This entry records the surface energy and mean nearest-neighbour distance of 14 films that contain tin. The values came from SevenNet-l3i5 calculations run in SevenNet.

```
crystal       crystal structure    film  surface energy (J/m²)  mean nearest-neighbour distance (Å)
HfSnO4(010)              P2_1/c   9.6 Å                   1.21                                2.033
PbSnS2(110)              P4/mmm   8.8 Å                   0.21                                2.873
PtSn4(110)                 Ccce   5.6 Å                   0.39                                2.737
SnO2(001)              P4_2/mnm   8.0 Å                   1.83                                2.027
SnPb2S3(110)             I4/mmm  11.9 Å                   0.08                                2.692
ScAuSn(110)        half-Heusler   6.9 Å                   0.78                                2.782
CoRu2Sn(110)            Heusler   4.4 Å                   1.46                                2.612
ZnSnO3(001)                C2/m  22.9 Å                   0.78                                1.997
Sn2Te5(100)                C2/m  11.7 Å                   0.13                                2.958
AuSn(10-10)           NiAs type  15.0 Å                   0.33                                2.863
Ti3Sn(10-11)           P6_3/mmc   3.4 Å                   1.42                                2.554
TiCo2Sn(110)            Heusler   4.2 Å                   1.22                                2.485
Rh2Sn(010)                 Pnma   8.4 Å                   1.35                                2.640
AuSn4(001)                 Ccce   6.7 Å                   0.26                                2.785
```

SnO2(001) came out with the highest surface energy (1.83 J/m²), while SnPb2S3(110) had the lowest surface energy (0.08 J/m²). The table showed a tendency for the mean nearest-neighbour distance to be smaller in crystals whose surface energy was higher. Against this tendency, the mean nearest-neighbour distance of CoRu2Sn(110) (2.612 Å) was larger than that of ZnSnO3(001) (1.997 Å), even though CoRu2Sn(110) had the higher surface energy (1.46 J/m² against 0.78 J/m²). HfSnO4(010) and TiCo2Sn(110) had nearly the same surface energy (1.21 J/m² and 1.22 J/m²) but clearly different values of mean nearest-neighbour distance (2.033 Å and 2.485 Å).